### Substitution energy and distance to the site's neighbours of sulfur-doped crystals

Using VASP 6.6.1 and PBE, we calculated the substitution energy and distance to the site's neighbours of 11 sulfur-doped crystals, and the table that follows lists them for each crystal.

```
crystal    crystal structure                                                              defect  substitution energy (eV)  mean distance to neighbours (Å)
In3AsPN                 P3m1                                           S-doped, cell of 24 atoms                     -2.59                           2.7384
BP                     I-4m2  S-doped, +1.6% biaxial strain in the (001) plane, cell of 32 atoms                      1.81                           2.0116
MgHgSe2                P-4m2                                           S-doped, cell of 32 atoms                     -0.07                           2.5538
Zr4C3N                  R-3m                                           S-doped, cell of 32 atoms                      1.40                           2.5116
NaMgAs                P4/nmm                                           S-doped, cell of 24 atoms                     -0.17                           3.0714
Si3Ge3N8                R-3m                                           S-doped, cell of 28 atoms                      3.74                           2.2094
Ga3Sb2P                 P3m1                                           S-doped, cell of 36 atoms                      0.02                           2.6242
Al3B2P5                 Imm2                                           S-doped, cell of 30 atoms                      0.59                           2.3733
YSe                rock salt                                           S-doped, cell of 32 atoms                     -0.48                           2.7396
PdSe2                   Pa-3                                           S-doped, cell of 24 atoms                      0.20                           2.5027
SiGe3N4O2                 P1                                           S-doped, cell of 30 atoms                      2.81                           2.2923
```

Crystals with a higher substitution energy tend to have a smaller distance to the site's neighbours. Not every pair follows the trend. Compare S-doped NaMgAs and S-doped In3AsPN: the substitution energy is -0.17 eV for S-doped NaMgAs and -2.59 eV for S-doped In3AsPN, while the distance to the site's neighbours is 3.0714 Å and 2.7384 Å, so here the distance to the site's neighbours is larger for the crystal whose substitution energy is higher. As for the distance to the site's neighbours, the two ends of the range are marked by S-doped NaMgAs with 3.0714 Å and by S-doped BP with 2.0116 Å. All defects here are neutral, and their energies refer to atoms exchanged with the pure elements.